Computed maximum shift of a host atom and outward shift of the neighbours across point defects in crystals that contain silicon

The table lists the maximum shift of a host atom and outward shift of the neighbours of 16 point defects in crystals that contain silicon, calculated with PBEsol in CP2K.

| crystal | crystal structure | defect | max. shift of a host atom (Å) | mean outward shift of neighbours (Å) |
|---|---|---|---|---|
| Si | Ia-3 | Si vacancy, cell of 31 atoms | 1.133 | -0.411 |
| Si3Ge | Imm2 | Si vacancy (next to 1 Ge and 3 Si), +1% biaxial strain in the (010) plane, cell of 31 atoms | 0.841 | 0.198 |
| Si3GeO8 | P1 | Ge-on-Si antisite (site 2 of 3), cell of 24 atoms | 0.525 | 0.090 |
| Si9Ge | R3m | Si vacancy (site 5 of 9), cell of 29 atoms | 0.513 | -0.281 |
| Si2GeC | P3m1 | Si vacancy (4-fold site), cell of 35 atoms | 0.440 | 0.135 |
| Hf2SiGeO8 | I-4 | O vacancy (next to 1 Ge), cell of 23 atoms | 0.368 | -0.366 |
| Si2Ge3C | P3m1 | Ge-on-C antisite, cell of 54 atoms | 0.318 | 0.303 |
| SiC | P6_3mc | Si vacancy (site 1 of 2), cell of 31 atoms | 0.304 | 0.240 |
| Ni3RuSi8 | Pm-3m | Ni vacancy, cell of 23 atoms | 0.287 | -0.020 |
| SiGeO4 | C222_1 | Si-on-Ge antisite, cell of 24 atoms | 0.139 | -0.126 |
| SrSiO3 | cubic perovskite | Sr vacancy, cell of 39 atoms | 0.084 | 0.024 |
| SiGe2Sn | Cm | Ge-on-Si antisite (site 3 of 3), cell of 36 atoms | 0.055 | 0.052 |
| SiGe7 | P3m1 | Si-on-Ge antisite (site 5 of 7), cell of 32 atoms | 0.054 | -0.041 |
| SiGe3 | P3m1 | Ge-on-Si antisite (site 1 of 3), cell of 36 atoms | 0.052 | 0.050 |
| Si2Ge7Sn | R3m | Ge-on-Si antisite (next to 3 Ge and 1 Sn), cell of 40 atoms | 0.051 | 0.041 |
| SiGe | zinc blende | Si-on-Ge antisite, cell of 54 atoms | 0.042 | -0.042 |

- The largest outward shift of the neighbours belongs to the Ge-on-C antisite in Si2Ge3C and the smallest outward shift of the neighbours to the Si vacancy in Si.
- Sorting by outward shift of the neighbours does not bring the maximum shift of a host atom into any clear order.
- The mean outward shift of the neighbours is 0.226 Å over the 3 crystals that contain carbon and -0.064 Å over the remainder.